# Crystals of space group P-31m: minimum optical phonon frequency, mean nearest-neighbour distance and maximum zone-centre phonon frequency without LO shift

Each row is one of 11 crystals of space group P-31m. The columns give the minimum optical phonon frequency, mean nearest-neighbour distance and maximum zone-centre phonon frequency without LO shift. These were calculated in MACE 0.3.16 with MACE-MPA-0.

| crystal | min. optical phonon at Γ (cm⁻¹) | mean nearest-neighbour distance (Å) | max. phonon at Γ, no LO shift (cm⁻¹) |
|---|---|---|---|
| Zr10AlSnPb6 | 53 | 2.94 | 303.41 |
| SrBi2O6 | 80 | 2.20 | 577.62 |
| HfMo5N6 | 82 | 2.19 | 622.83 |
| Zn2Al7 | 83 | 2.83 | 245.71 |
| HfW5N6 | 86 | 2.19 | 600.76 |
| Fe7Ni2 | 92 | 2.53 | 199.22 |
| Mn2N | 101 | 1.94 | 477.40 |
| HfTi5N6 | 128 | 2.16 | 568.49 |
| Li2NbF6 | 139 | 2.04 | 540.63 |
| Li2VF6 | 142 | 1.94 | 572.03 |
| Li2SnF6 | 165 | 2.03 | 540.71 |

- The minimum optical phonon frequency ranges from 53 cm⁻¹ for Zr10AlSnPb6 to 165 cm⁻¹ for Li2SnF6.
- Crystals with a larger mean nearest-neighbour distance mostly have a lower minimum optical phonon frequency.
- Compare Fe7Ni2 and HfMo5N6. Fe7Ni2 has a larger mean nearest-neighbour distance, 2.53 Å against 2.19 Å. Yet its minimum optical phonon frequency is higher, 92 cm⁻¹ against 82 cm⁻¹.
- Split the table into the 3 crystals that contain fluorine and the rest. The mean minimum optical phonon frequency is 149 cm⁻¹ for the first group and 88 cm⁻¹ for the second.
- The mean nearest-neighbour distance of HfMo5N6 is 2.19 Å, that of HfTi5N6 is 2.16 Å. These are almost equal. The minimum optical phonon frequency, however, is 82 cm⁻¹ for HfMo5N6 and 128 cm⁻¹ for HfTi5N6.